Listed below are 13 crystals of space group P2 with their effective hole mass, formation energy and effective electron mass, as obtained from PBEsol calculations in VASP 6.6.1.

```
crystal        hole mass (mₑ)  formation energy (eV/atom)  electron mass (mₑ)
LaYNb2O8                 1.86                     -3.2706                1.79
HfSn3O8                  2.42                     -2.2235                0.27
V2GaInO8                 1.11                     -2.1165                1.90
AlInAg2W4O16             3.96                     -1.9646                2.91
WGePbO6                  2.91                     -1.6736                1.39
AuW2SbO8                 1.17                     -1.6353                1.95
La4Cu2AgAuSe8            0.84                     -1.3046                0.39
MgZn2CdSe2S2             0.35                     -0.8236                0.14
Ca2AgAu3Si2S8            0.45                     -0.7806                0.30
Zn2Cd2TeSe2S             0.17                     -0.5455                0.08
GaInHgS4                 0.37                     -0.5164                0.17
Zn6TeSe3S2               0.35                     -0.4974                0.08
Al8As5P3                 0.28                     -0.4834                0.30
```

The formation energy is highest for Al8As5P3 (-0.4834 eV/atom) and lowest for LaYNb2O8 (-3.2706 eV/atom). The table shows a tendency for the formation energy to be lower in crystals whose effective hole mass is larger.

Against the trend, AlInAg2W4O16, although its effective hole mass (3.96 mₑ) is larger than that of LaYNb2O8 (1.86 mₑ), has a formation energy of -1.9646 eV/atom, which is higher than the -3.2706 eV/atom of LaYNb2O8. A further exception is WGePbO6: its effective hole mass is larger than that of V2GaInO8 (2.91 mₑ against 1.11 mₑ), yet its formation energy is higher (-1.6736 eV/atom against -2.1165 eV/atom). Splitting the table into the 6 crystals that contain oxygen and the rest gives a mean formation energy of -2.1473 eV/atom for the first group and -0.7074 eV/atom for the second.